Values of band gap, electron affinity and surface energy for films that contain caesium

Values of band gap, electron affinity and surface energy are given for 17 films that contain caesium. They were obtained from PBEsol calculations run in Quantum ESPRESSO 7.5.

```
crystal            crystal structure    film  band gap (eV)  electron affinity (eV)  surface energy (J/m²)
CsKSiF6(110)                   F-43m  12.1 Å          6.684                   1.168                   0.12
CsRbCl2(10-10)                 P-3m1  12.0 Å          4.529                   1.747                   0.16
Cs2BrClO6(010)                    Cm   6.4 Å          4.400                   2.004                   0.15
CsF(110)                   rock salt   6.3 Å          4.103                   0.939                   0.30
CsSrBr3(100)                    Pnma   4.2 Å          3.812                   2.337                   0.23
CsI(110)                   CsCl type   6.4 Å          3.537                   1.508                   0.13
CsBiF6(11-20)                    R-3  12.0 Å          3.090                   6.469                   0.07
CsBrF(110)                    I4/mmm   6.1 Å          2.685                   2.907                   0.08
Cs2SnCl6(110)                  Fm-3m  11.0 Å          2.655                   4.482                   0.10
Cs2Ga2Br3Cl3(110)               Fmm2   7.5 Å          2.570                   3.115                   0.06
CsRbH2(11-20)                   R-3m   4.3 Å          2.346                   0.818                   0.20
Cs2GeCl6(111)                  Fm-3m  11.8 Å          2.306                   4.242                   0.07
Cs2ZrI6(111)                   Fm-3m   6.7 Å          1.948                   3.766                   0.06
Cs2Te(001)                      Pnma  22.8 Å          1.764                   1.368                   0.18
Cs2Se(001)                      Pnma  21.4 Å          1.724                   1.190                   0.18
Cs2S3(100)                    Cmc2_1   7.6 Å          1.719                   2.558                   0.18
CsRbSe(100)                   P4/nmm   5.7 Å          1.625                   1.416                   0.19
```

Crystals with a higher surface energy tend to have a smaller electron affinity. An exception is CsSrBr3(100): its surface energy is higher than that of CsKSiF6(110) (0.23 J/m² against 0.12 J/m²), yet its electron affinity is larger (2.337 eV against 1.168 eV).